The table below lists the minimum direct gap, elastic constant C44, elastic constant C33 and elastic constant C12 of 13 crystals of space group I-4m2, all calculated with PBE in VASP 6.6.1.

```
crystal     minimum direct gap (eV)  C44 (GPa)  C33 (GPa)  C12 (GPa)
Al3BiSb2                       0.62       33.6      69.99         18
Zn5Te3Se2                      0.89       30.9      67.61         21
Si2Sn                          0.34       52.0     107.07         22
Mg2HgTe2Se                     0.72       19.3      42.88         23
In5AsP4                        0.21       39.3      83.20         24
Zn3Se2S                        1.36       39.6      84.06         27
Al3AsP2                        1.88       57.1     117.35         30
Zn4CdS5                        1.69       38.4      92.20         31
Al4GaP5                        1.70       61.3     124.84         31
Cd4HgS5                        0.66       25.1      65.42         31
YTaSi2O8                       3.49       90.2     460.40         53
Sc2AlN3                        2.40       70.8     198.89         66
LuTaO4                         3.01        4.4     194.62         93
```

As a rule, though not without exceptions, a crystal with a higher elastic constant C12 in this table also has a larger minimum direct gap. Not every crystal fits, though. In5AsP4 has an elastic constant C12 of 24 GPa against 21 GPa for Zn5Te3Se2, but its minimum direct gap, at 0.21 eV, is smaller than the 0.89 eV of Zn5Te3Se2. We also see an exception in Cd4HgS5 compared with Zn3Se2S. At 31 GPa, Cd4HgS5 has a higher elastic constant C12 than Zn3Se2S (27 GPa), but a smaller minimum direct gap (0.66 eV against 1.36 eV). The largest minimum direct gap belongs to YTaSi2O8 and the smallest minimum direct gap to In5AsP4, with 3.49 eV and 0.21 eV respectively.